**Computed density and mean nearest-neighbour distance of selected crystals of space group R-3m that contain copper**

We report calculated density and mean nearest-neighbour distance for 9 crystals of space group R-3m that contain copper. Calculations used PET-MAD-S 1.6 in UPET.

| crystal | density (g/cm³) | mean nearest-neighbour distance (Å) |
|---|---|---|
| NiCu | 9.395 | 2.471 |
| Cu2AgSn | 9.298 | 2.673 |
| InCu | 8.434 | 2.737 |
| GaCuTe2 | 7.114 | 2.804 |
| InCuTe2 | 7.263 | 2.864 |
| CuAu4 | 16.931 | 2.756 |
| Zn2Cu3 | 8.576 | 2.545 |
| ZnCu6 | 9.002 | 2.534 |
| AlCuTe2 | 6.332 | 2.823 |

The mean nearest-neighbour distance of InCuTe2, 2.864 Å, is the maximum of the set. The minimum, 2.471 Å, belongs to NiCu. In most cases the density is lower where the mean nearest-neighbour distance is larger.

Compared with Zn2Cu3, CuAu4 has a larger mean nearest-neighbour distance (2.756 Å against 2.545 Å), while its density is higher (16.931 g/cm³ against 8.576 g/cm³). For AlCuTe2 2.823 Å, GaCuTe2 2.804 Å, InCuTe2 2.864 Å, where a single element is replaced by its heavier homologue, the mean nearest-neighbour distance changes direction along the series.